## The band gaps of crystals of three elements

The following table gathers calculated band gaps for 9 crystals of three elements. The calculations were performed in GPAW 26.7.0 at the r2SCAN+D3(BJ) level. Before these calculations, the structures were relaxed using HSE06. The mean atomic mass is not a result of the calculations but follows directly from the chemical formula.

| crystal | band gap (eV) | mean atomic mass (u) |
|---|---|---|
| SbNO (I2_12_12_1) | 1.7 | 51 |
| AgGaS2 (P3m1) | 1.3 | 60 |
| AsNO (I2_12_12_1) | 3.0 | 35 |
| CaGeO3 (cubic perovskite) | 1.6 | 32 |
| AlAgS2 (I-42d) | 2.5 | 50 |
| AlAuS2 (I-42d) | 1.3 | 72 |
| Ge2Bi2O7 (Fd-3m) | 2.8 | 61 |
| CaSiO3 (cubic perovskite) | 5.0 | 23 |
| PNO (I2_12_12_1) | 5.9 | 20 |

In the series PNO 5.9 eV, AsNO 3.0 eV, SbNO 1.7 eV, only one element changes, moving down a group of the periodic table, and the band gap falls at each step. On the whole, crystals with a larger band gap have a lower mean atomic mass, though the tendency is not without exceptions. The tendency does not hold for Ge2Bi2O7 and CaGeO3. Although the band gap of Ge2Bi2O7 is larger (2.8 eV as against 1.6 eV), its mean atomic mass of 61 u is higher than the 32 u of CaGeO3.